# Minimum direct gap and interlayer binding energy of sheets that contain lead from calculation

Calculations with rev-vdW-DF2 in VASP 6.6.1 supplied the minimum direct gap and interlayer binding energy shown here for 6 sheets that contain lead.

```json
[
  {"crystal": "PbCl2", "form": "parallel, Cl over a deeper Cl", "minimum direct gap (eV)": 3.192, "binding energy of the two layers (J/m²)": 0.16},
  {"crystal": "PbBr2", "form": "turned 180°, Br over Pb", "minimum direct gap (eV)": 2.700, "binding energy of the two layers (J/m²)": 0.17},
  {"crystal": "PbSb2Te4", "form": "parallel, Te over Te", "minimum direct gap (eV)": 0.722, "binding energy of the two layers (J/m²)": 0.18},
  {"crystal": "PbBi2Te4", "form": "turned 180°, Te over a deeper Te", "minimum direct gap (eV)": 0.664, "binding energy of the two layers (J/m²)": 0.31},
  {"crystal": "PbSe", "form": "turned 180°, Pb over a hollow", "minimum direct gap (eV)": 0.610, "binding energy of the two layers (J/m²)": 0.30},
  {"crystal": "HgPbTe2", "form": "parallel, Te over Hg", "minimum direct gap (eV)": 0.406, "binding energy of the two layers (J/m²)": 0.26}
]
```

As a rule, though not always, the entries with a higher interlayer binding energy show a smaller minimum direct gap. Consider PbBi2Te4 and HgPbTe2. Although the interlayer binding energy of PbBi2Te4 is higher (0.31 J/m² against 0.26 J/m²), its minimum direct gap is larger: 0.664 eV against 0.406 eV. Crystals that contain tellurium, 3 in all, reach a mean minimum direct gap of 0.597 eV. The remaining ones come to 2.167 eV.